Density and volume per atom for a set of crystals that contain germanium

The values in the table below are the density and volume per atom of 14 crystals that contain germanium, calculated with PBE using VASP 6.6.1. The mean atomic mass in the table is not a result of the calculations but follows directly from the formula.

```
crystal               mean atomic mass (u)  density (g/cm³)  volume per atom (Å³)
K3Ge (P-6m2)                          47.5              1.5                  53.0
Si4Ge (P3m1)                          37.0              2.1                  28.6
Mg3GeN (P6/mmm)                       31.9              2.3                  23.0
Si4Ge (I4_1/a)                        37.0              2.9                  21.0
Si4Ge3 (R3)                           47.2              3.6                  21.7
Ge3P4 (C2/m)                          48.8              4.2                  19.2
GeSnSe3 (P6/mmm)                      85.7              4.5                  31.8
Ga2GeSe3 (I4mm)                       74.8              4.8                  25.8
GeSn2Se3 (Immm)                       91.2              5.8                  26.1
Ge2Sb (P4/mmm)                        89.0              5.9                  25.1
In3GeO2 (P6mm)                        74.8              6.2                  19.9
CdGe3 (I4/mmm)                        82.6              6.6                  20.7
Mo2Ge (antifluorite)                  88.2              8.3                  17.6
Ta2Si2Ge (Cm)                         98.1              9.7                  16.8
```

The mean atomic mass and the density broadly go together here, so that a higher mean atomic mass usually comes with a higher density. GeSn2Se3 and CdGe3 go against the trend. With a mean atomic mass of 91.2 u, GeSn2Se3 lies above CdGe3 at 82.6 u, while its density is lower, at 5.8 g/cm³ against 6.6 g/cm³. GeSn2Se3 is the less dense of the two even though its atoms are heavier, because they take up more room, 26.1 Å³ per atom against 20.7 Å³ for CdGe3. Since density is the mean atomic mass divided by the volume per atom, this accounts for it entirely. Ta2Si2Ge comes out with the highest density in the table (9.7 g/cm³), and K3Ge with the lowest density (1.5 g/cm³).